**Values of maximum atomic spin moment and maximum shift of a host atom for point defects in crystals that contain lanthanum**

Each of the 11 point defects in crystals that contain lanthanum below is given with its maximum atomic spin moment and maximum shift of a host atom. These were calculated with PBEsol in VASP 6.6.1.

```
crystal     crystal structure                                             defect  max. spin moment of an atom (μB)  max. shift of a host atom (Å)
La2ReO5                  P4/n          O vacancy (site 3 of 4), cell of 31 atoms                              0.00                          0.198
LaSc2BiO6                  R3         Sc vacancy (site 2 of 2), cell of 29 atoms                              0.17                          0.498
LaYO3                    P2/m                       La vacancy, cell of 29 atoms                              0.17                          1.768
La2O3                    Ia-3         La vacancy (site 1 of 2), cell of 39 atoms                              0.19                          0.514
KLaO2                    R-3m                       La vacancy, cell of 27 atoms                              0.22                          0.421
LaCo2P2                I4/mmm                       La vacancy, cell of 24 atoms                              0.32                          0.127
LaTaO4                 P2_1/c                       Ta vacancy, cell of 23 atoms                              0.33                          1.378
LaYTa2O8                   P2                  Ta interstitial, cell of 25 atoms                              0.36                          0.311
LiLa4AuO8                Cmmm         La vacancy (site 2 of 2), cell of 27 atoms                              0.37                          0.280
LaLuTa2O8                  C2  La-on-Ta antisite (site 1 of 2), cell of 24 atoms                              0.40                          0.533
La3Al3N2O6                 Cm         Al vacancy (4-fold site), cell of 27 atoms                              0.76                          0.840
```

The maximum atomic spin moment and the maximum shift of a host atom show no clear relation here.